This screening covers 10 crystals that contain aluminium. For each crystal, the refractive index and minimum direct gap were computed at the PBE level using Quantum ESPRESSO. The atomic positions and cell shapes were taken from a prior PBEsol relaxation.

```json
[
  {"crystal": "AlBO3 (R-3c)", "long-wavelength refractive index": 1.784, "minimum direct gap (eV)": 6.037},
  {"crystal": "YAlO3 (R-3c)", "long-wavelength refractive index": 2.057, "minimum direct gap (eV)": 5.185},
  {"crystal": "ScAl3O6 (P-3m1)", "long-wavelength refractive index": 1.904, "minimum direct gap (eV)": 4.359},
  {"crystal": "KAlMo2O8 (P-3m1)", "long-wavelength refractive index": 1.753, "minimum direct gap (eV)": 3.973},
  {"crystal": "GaAl3N4 (P-43m)", "long-wavelength refractive index": 2.204, "minimum direct gap (eV)": 3.433},
  {"crystal": "AlBN2 (P-4m2)", "long-wavelength refractive index": 2.193, "minimum direct gap (eV)": 3.090},
  {"crystal": "GaAlN2 (Pmn2_1)", "long-wavelength refractive index": 2.253, "minimum direct gap (eV)": 2.950},
  {"crystal": "Al2InN3 (P-3m1)", "long-wavelength refractive index": 2.562, "minimum direct gap (eV)": 2.939},
  {"crystal": "AlInO3 (P6_3/mmc)", "long-wavelength refractive index": 1.986, "minimum direct gap (eV)": 2.693},
  {"crystal": "YAlN2 (P3m1)", "long-wavelength refractive index": 2.472, "minimum direct gap (eV)": 2.457}
]
```

Refractive index and minimum direct gap tend to move in opposite directions. Where the refractive index is higher, the minimum direct gap is usually smaller. GaAl3N4 and AlInO3 run against this trend. GaAl3N4 has the higher refractive index (2.204 against 1.986). Yet its minimum direct gap is larger, at 3.433 eV against 2.693 eV. Averaged over the 5 crystals that contain oxygen, the refractive index is 1.897. Averaged over the rest, it is 2.337.